The 8 point defects in crystals that contain antimony in the following table were each treated with SevenNet-l3i5 in SevenNet, and the table shows the calculated defect formation energy and maximum shift of a host atom.

| crystal | crystal structure | defect | defect formation energy (eV) | max. shift of a host atom (Å) |
|---|---|---|---|---|
| Ga3Sb2As | Imm2 | F interstitial, cell of 31 atoms | −2.2 | 0.124 |
| RuSb2 | Pnnm | N interstitial, cell of 25 atoms | 1.5 | 0.150 |
| Ga2SbAs | R3m | Sb interstitial, cell of 29 atoms | 2.6 | 1.378 |
| GaSb | zinc blende | Li interstitial, cell of 33 atoms | −0.6 | 0.112 |
| GaInSb2 | P-4m2 | In vacancy, cell of 31 atoms | 1.0 | 0.369 |
| NbFeSb | half-Heusler | Cu interstitial, cell of 25 atoms | 1.3 | 0.094 |
| CoSb3 | Im-3 | Sb vacancy, cell of 31 atoms | 2.1 | 0.188 |
| In6SbAs4P | Cm | Sb interstitial, cell of 37 atoms | 2.1 | 1.419 |

On the whole, the maximum shift of a host atom is larger where the defect formation energy is higher. Compare the N interstitial in RuSb2 with the In vacancy in GaInSb2: the N interstitial in RuSb2 has the higher defect formation energy (1.5 eV against 1.0 eV) but the smaller maximum shift of a host atom (0.150 Å against 0.369 Å).

All defects are neutral, and their energies refer to atoms exchanged with the pure elements.